## Electron affinity, minimum direct gap and ionisation energy for a set of films with (100) faces

For 11 films with (100) faces, the electron affinity, minimum direct gap and ionisation energy were calculated with HSE06@PBE, using GPAW, and the results are collected in the following table. The geometries were not optimised in this step, having previously been relaxed with LDA.

\begin{tabular}{lrrrrr}
\hline
crystal & crystal structure & film & electron affinity (eV) & minimum direct gap (eV) & ionisation energy (eV) \\
\hline
GaTlSe2(100) & I4/mcm & 3.9 Å & 4.394 & 1.5 & 5.9 \\
Al2O3(100) & C2/m & 5.7 Å & 2.085 & 6.3 & 8.3 \\
RbGaF4(100) & – & 7 Å, F at the surface & 2.598 & 7.8 & 10.4 \\
HfO2(100) & P4\_2/nmc & 5.3 Å & 1.530 & 4.1 & 5.6 \\
B3PN2(100) & Imm2 & 4.1 Å & 5.644 & 1.2 & 6.5 \\
Al3AsP2(100) & Imm2 & 5.8 Å & 4.940 & 1.2 & 5.9 \\
Al3As2P(100) & I-4m2 & 5.9 Å & 4.898 & 1.2 & 5.9 \\
MgZnF4(100) & Cmmm & 12.9 Å & 3.804 & 7.2 & 10.9 \\
SnO2(100) & I4\_1/amd & 6.0 Å & 4.950 & 3.0 & 7.9 \\
B3SbAs2(100) & Imm2 & 6.9 Å & 4.297 & 1.4 & 5.5 \\
Zr2TeSO2(100) & P2\_1 & 5.8 Å & 3.470 & 2.1 & 5.5 \\
\hline
\end{tabular}

As a rule, though with some exceptions, the crystals with a larger electron affinity are those with a smaller minimum direct gap. SnO2(100) departs from this trend. Its electron affinity is larger than that of B3SbAs2(100) (4.950 eV against 4.297 eV), yet its minimum direct gap is larger (3.0 eV against 1.4 eV). A mean minimum direct gap of 1.2 eV is found for the 3 crystals that contain phosphorus, as against 4.2 eV for the rest of the table.